**Films that contain copper: ionisation energy and electron affinity**

The unnamed code was used with r2SCAN to calculate ionisation energy and electron affinity. The calculations cover 8 films that contain copper. The table below gives the results. The crystal structures were relaxed beforehand with PBE.

```
crystal             crystal structure                     film  ionisation energy (eV)  electron affinity (eV)
Cu2P2O7(110)                     C2/m                   10.4 Å                   6.940                    6.25
MgZn3CdCuO6(10-10)                  –  10 Å, Cu at the surface                   6.185                    5.21
InCuSe2(110)                    I-42d                    6.2 Å                   5.334                    4.33
CuAgAs2S2(100)                 Pmn2_1                    5.8 Å                   5.165                    3.88
Cu2GeSe3(100)                    Imm2                    4.0 Å                   4.942                    4.18
InCuO2(11-20)                     R3m                    7.0 Å                   4.733                    4.66
CuAsS(100)                       Pnma                   22.9 Å                   4.441                    4.31
In3Cu5O4(100)                      P2                    4.5 Å                   4.402                    3.88
```

Of the crystals in the table, 4 contain oxygen. Their mean electron affinity is 5.00 eV. For the rest the mean is 4.17 eV. Sorting by ionisation energy gives a rough picture of the electron affinity. Crystals with a higher ionisation energy mostly also have a larger electron affinity. Compare CuAgAs2S2(100) with CuAsS(100). The ionisation energy is 5.165 eV for CuAgAs2S2(100) and 4.441 eV for CuAsS(100), so it is higher for CuAgAs2S2(100). The electron affinity is 3.88 eV for CuAgAs2S2(100) and 4.31 eV for CuAsS(100), which is smaller for CuAgAs2S2(100).